Below are 12 crystals that contain sulfur. Their volume per atom, density and formation energy were calculated with LDA. The program was CP2K. The column with the mean atomic mass needs no calculation. The formula determines it.

```
crystal	volume per atom (Å³)	mean atomic mass (u)	density (g/cm³)	formation energy (eV/atom)
Cd8Te2Se3S3 (P4mm)	22.5	92.97	6.9	-0.42
In4Se3S (Cm)	27.4	91.03	5.5	-0.53
Mg3ZnSe2S2 (C2)	23.1	45.04	3.2	-1.16
InSbTe2S (R3m)	27.2	104.77	6.4	-0.28
Cd4Te2SeS (Pm)	29.6	101.98	5.7	-0.45
AlAgSeS (I2_12_12_1)	21.7	61.47	4.7	-0.73
Mo4S3 (R-3m)	15.1	68.57	7.6	-0.24
Hg3Se2S (Imm2)	27.0	131.96	8.1	-0.22
MgZn3HgS5 (R3m)	20.5	58.13	4.7	-0.88
Hg5Te4S (R3m)	32.0	154.54	8.0	-0.14
GaInS2 (Pmn2_1)	20.8	62.17	5.0	-0.67
Sn2SeS (Amm2)	23.9	87.11	6.1	-0.43
```

The highest formation energy in the table belongs to Hg5Te4S, at −0.14 eV/atom. The lowest belongs to Mg3ZnSe2S2, at −1.16 eV/atom. Crystals with a higher density mostly have a higher formation energy as well. An exception is Cd8Te2Se3S3. Its density of 6.9 g/cm³ is higher than the 6.4 g/cm³ of InSbTe2S. Its formation energy of −0.42 eV/atom is lower than the −0.28 eV/atom of InSbTe2S. The mean formation energy is −0.32 eV/atom for the 4 crystals that contain tellurium. It is −0.61 eV/atom for the others.